Computed density, lattice parameter a and band gap for crystals of space group Fm-3m that contain oxygen

I've put the density, lattice parameter a and band gap of 8 crystals of space group Fm-3m that contain oxygen into the table below. The figures come from PBEsol calculations run in VASP.

| crystal | density (g/cm³) | a (Å) | band gap (eV) |
|---|---|---|---|
| WTeO6 | 6.210 | 7.582 | 1.50 |
| Sr2HfSiO6 | 6.906 | 7.717 | 4.29 |
| Sr2CuTeO6 | 6.203 | 7.911 | 0.00 |
| CuPb2TeO6 | 9.263 | 7.953 | 0.00 |
| Sr2YVO6 | 5.162 | 8.087 | 1.39 |
| Sr2FeBiO6 | 6.667 | 8.113 | 0.00 |
| Ba2CaOsO6 | 6.871 | 8.344 | 0.00 |
| Ca6SiGeO2 | 3.042 | 9.341 | 0.00 |

The lattice parameter a ranges from 7.582 Å for WTeO6 up to 9.341 Å for Ca6SiGeO2. In most cases a larger lattice parameter a goes with a smaller band gap, although there are exceptions. Sr2YVO6 goes against this: its lattice parameter a is larger than that of Sr2CuTeO6 (8.087 Å against 7.911 Å), yet its band gap is larger (1.39 eV against 0.00 eV). Whether all of these crystals can be made is not something calculations like these can settle. Some of them exist only on paper.